## Table of change in volume per atom and distance to the site's neighbours for arsenic-doped crystals that contain silicon

The table below lists the change in volume per atom and distance to the site's neighbours of 6 arsenic-doped crystals that contain silicon, calculated with PBEsol in VASP.

```
crystal,crystal structure,defect,change in volume (%),mean distance to neighbours (Å)
W2MoSi6,Fmmm,"As-doped, cell of 27 atoms",0.89,2.6442
Hf3Rh3Si2Ge,P-6,"As-doped, cell of 27 atoms",0.62,2.6202
Zr2Si,I4/mcm,"As-doped, cell of 24 atoms",0.16,2.7890
HfTi3Si8,Amm2,"As-doped, cell of 36 atoms",0.64,2.5369
Pd2Si,antifluorite,"As-doped, cell of 24 atoms",1.24,2.5053
CoSi,P2_13,"As-doped, cell of 32 atoms",0.92,2.5510
```

The change in volume per atom and the distance to the site's neighbours broadly move in opposite directions: crystals with a larger change in volume per atom mostly show a smaller distance to the site's neighbours. The tendency does not hold for As-doped W2MoSi6 and As-doped Hf3Rh3Si2Ge. The change in volume per atom is 0.89 % for As-doped W2MoSi6 and 0.62 % for As-doped Hf3Rh3Si2Ge, while the distance to the site's neighbours is 2.6442 Å and 2.6202 Å respectively, so the distance to the site's neighbours of As-doped W2MoSi6 is larger. The largest distance to the site's neighbours in the table belongs to As-doped Zr2Si, at 2.7890 Å, and the smallest to As-doped Pd2Si, at 2.5053 Å.